This record gives calculated mean nearest-neighbour distance, formation energy and density for 7 crystals of space group P-6m2. The calculations were run in VASP with PBEsol.

| crystal | mean nearest-neighbour distance (Å) | formation energy (eV/atom) | density (g/cm³) |
|---|---|---|---|
| Ta2SeS | 2.518 | -0.61 | 12.226 |
| Ta2Nb3N5 | 2.213 | -1.37 | 11.082 |
| TaNb4C5 | 2.256 | -0.22 | 8.971 |
| In7Ag | 3.204 | 0.05 | 7.759 |
| Co4AsC2Cl | 2.078 | 0.08 | 7.268 |
| Al2GaInSe6 | 2.578 | -0.39 | 4.916 |
| Sc2PdSO3 | 2.107 | -2.06 | 4.580 |

The mean nearest-neighbour distance and the formation energy appeared unrelated for this set.